## Calculated mean nearest-neighbour distance and work function of films that contain sulfur

This table shows the mean nearest-neighbour distance and work function of 10 films that contain sulfur. None of the values is measured: all were calculated in SIESTA with PBEsol.

```
crystal,crystal structure,film,mean nearest-neighbour distance (Å),work function (eV)
NiPt2Te2S(100),–,"8 Å, S at the surface",2.45,4.99
Ti3Sn3Te2S10(110),–,"8 Å, Te at the surface",2.44,5.44
Ni3Se2S(11-20),–,"10 Å, S at the surface",2.30,5.09
Te5S2(0001),–,"14 Å, S at the surface",2.63,5.39
TaHgS2(11-20),R-3m,5.0 Å,2.53,4.89
BaNiS2(100),P4/nmm,4.3 Å,2.40,3.79
VNi2S2(10-11),–,"8 Å, V at the surface",2.23,3.45
Pb2SeS(11-20),R-3m,6.4 Å,2.92,4.21
InS(010),Pnnm,21.4 Å,2.58,4.24
CuAsS(001),Pnma,10.9 Å,2.24,4.84
```

Knowing the work function of a crystal here tells us little about its mean nearest-neighbour distance. Among the crystals in the table, Ti3Sn3Te2S10(110) has the largest work function (5.44 eV), and VNi2S2(10-11) has the smallest work function (3.45 eV). Among the crystals, 3 contain tellurium. Their mean work function is 5.27 eV, against 4.36 eV for the other crystals.